Table of volume per atom, minimum optical phonon frequency and density of states near the Fermi level for crystals that contain selenium

For 8 crystals that contain selenium, the volume per atom, minimum optical phonon frequency and density of states near the Fermi level were calculated with PBEsol in SIESTA and are given in the table.

```
crystal   structure  volume per atom (Å³)  min. optical phonon at Γ (cm⁻¹)  DOS within 0.2 eV of the Fermi level (states/eV per atom)
HfSe        WC type                 19.05                           213.80                                                       0.09
CoNiSe3         R-3                 16.87                           101.23                                                       0.87
CoPdSeO         R3m                 13.79                            99.17                                                       0.86
ZnNiSe2        R-3m                 16.42                            96.19                                                       0.60
Cu3PSe4       P-43m                 20.58                            57.03                                                       0.35
Cu3AsSe4      P-43m                 21.53                            54.25                                                       0.46
CdSnSe2      P4/mmm                 24.46                            45.38                                                       0.19
CdSnTeSe       Pmm2                 27.82                            40.14                                                       0.14
```

Among the crystals listed, the density of states near the Fermi level is highest for CoNiSe3 at 0.87 states/eV per atom and lowest for HfSe at 0.09 states/eV per atom. Where the volume per atom is larger, the density of states near the Fermi level is usually lower. Cu3AsSe4 does not follow this tendency. Compared with HfSe, it has the larger volume per atom (21.53 Å³ against 19.05 Å³), but the higher density of states near the Fermi level (0.46 states/eV per atom against 0.09 states/eV per atom).